For 9 crystals that contain germanium we computed the effective hole mass and formation energy with PBE in VASP 6.6.1, and the results are collected in the table.

\begin{tabular}{lrrr}
\hline
crystal & structure & hole mass (mₑ) & formation energy (eV/atom) \\
\hline
CaGeS2 & R-3m & 0.4 & -1.1363 \\
CaSiGe2S5 & Cm & 0.5 & -0.6052 \\
Si6GeSnC8 & Cm & 0.5 & 0.0137 \\
HfGeSn2P4 & Cm & 0.8 & -0.0739 \\
GeSn3O8 & Cmmm & 1.5 & -1.6087 \\
GeSn3O8 & C2/m & 1.5 & -1.6097 \\
SiGeSn2O8 & P-1 & 1.5 & -1.8115 \\
HfTi2Ge3O9 & P4/mmm & 1.6 & -2.0477 \\
Hf2SiGeO8 & Imm2 & 1.8 & -2.7081 \\
\hline
\end{tabular}

If you compare two crystals from the table, the one with the higher formation energy usually has the smaller effective hole mass. The tendency does not hold for HfGeSn2P4 and CaGeS2. The formation energy of HfGeSn2P4 is higher, -0.0739 eV/atom compared with -1.1363 eV/atom, but its effective hole mass, 0.8 mₑ, is larger than that of CaGeS2, 0.4 mₑ.

Among these crystals, Hf2SiGeO8 has the lowest formation energy, -2.7081 eV/atom, while Si6GeSnC8 has the highest formation energy, 0.0137 eV/atom. The 5 crystals that contain oxygen have a mean formation energy of -1.9571 eV/atom, the others one of -0.4504 eV/atom.